## Computed defect formation energy and outward shift of the neighbours of point defects in crystals that contain tungsten

Using MACE at the MACE-MPA-0 level, we obtain the defect formation energy and outward shift of the neighbours of 11 point defects in crystals that contain tungsten, listed in the table.

```
crystal	crystal structure	defect	defect formation energy (eV)	mean outward shift of neighbours (Å)
WMo3C4	Pmm2	Mo vacancy (site 2 of 2), cell of 31 atoms	4.282	0.06
NbWSe2S2	–	Se-on-S antisite (next to 1 Nb and 2 W), sheet, cell of 36 atoms	0.233	0.03
W2MoSi6	C222	Si vacancy (next to 3 Mo, 5 Si and 2 W), cell of 35 atoms	1.091	-0.05
TaW7N8	Pm	W vacancy (site 2 of 7), cell of 31 atoms	-0.415	0.02
W2As3	C2/m	W vacancy (6-fold site), cell of 29 atoms	1.319	-0.09
TaWSi4	Cmmm	Ta-on-Si antisite (next to 5 Si, 2 Ta and 3 W), cell of 36 atoms	1.867	0.04
Al5CuWMo	P4/mmm	Mo-on-Cu antisite, cell of 32 atoms	0.555	0.03
Re3WB8	Imm2	B vacancy (site 4 of 4), cell of 23 atoms	2.364	0.01
TiW	CsCl type	Ti-on-W antisite, cell of 32 atoms	0.064	0.04
Ta2NbAl12W	Pmmm	W-on-Ta antisite, cell of 32 atoms	0.658	-0.02
W2SiGe	Pmm2	W vacancy (next to 2 Ge and 4 Si), cell of 31 atoms	0.613	-0.13
```

In this table the defect formation energy and the outward shift of the neighbours show no clear relation. Grouping the 3 crystals that contain molybdenum gives a mean defect formation energy of 1.976 eV. Outside this group the mean is 0.838 eV. The Mo vacancy in WMo3C4 has the highest defect formation energy in the table (4.282 eV), and the W vacancy in TaW7N8 has the lowest defect formation energy (-0.415 eV). The protocol considers neutral defects only and references their energies to the pure elements for the exchanged atoms.